Please find below the transverse speed of sound and formation energy of 8 crystals that contain lead, which I calculated with PBEsol in the unnamed plane-wave code. The calculations do not establish that all of these crystals can be made. Some of them have so far been described only on paper.

| crystal | transverse speed of sound (km/s) | formation energy (eV/atom) |
|---|---|---|
| Pb3SeS2 (I4/mmm) | 1.994 | -0.55 |
| BaSrPbF6 (P3m1) | 2.151 | -3.39 |
| Ac2ZnPb (Heusler) | 1.269 | -0.35 |
| ZrAl2PbO6 (P4/mmm) | 4.198 | -2.58 |
| Na2PbO2 (P2_12_12_1) | 1.915 | -1.27 |
| Ti2SnPbO6 (P4/mmm) | 3.646 | -2.32 |
| SiPb6O8 (F-43m) | 1.646 | -1.47 |
| Cd3PbTe4 (Pm-3m) | 1.761 | -0.26 |

- In the table, ZrAl2PbO6 has the highest transverse speed of sound and Ac2ZnPb the lowest transverse speed of sound, with values of 4.198 km/s and 1.269 km/s respectively.
- Crystals with a higher formation energy tend, on the whole, to have a lower transverse speed of sound.
- For Pb3SeS2 and SiPb6O8 the tendency is reversed. The formation energy is -0.55 eV/atom for Pb3SeS2 and -1.47 eV/atom for SiPb6O8, while the transverse speed of sound is 1.994 km/s and 1.646 km/s, so that the transverse speed of sound of Pb3SeS2 is higher despite its higher formation energy.
- Taking separately the 4 crystals that contain oxygen, I find a mean transverse speed of sound of 2.851 km/s, compared with 1.794 km/s for the other crystals.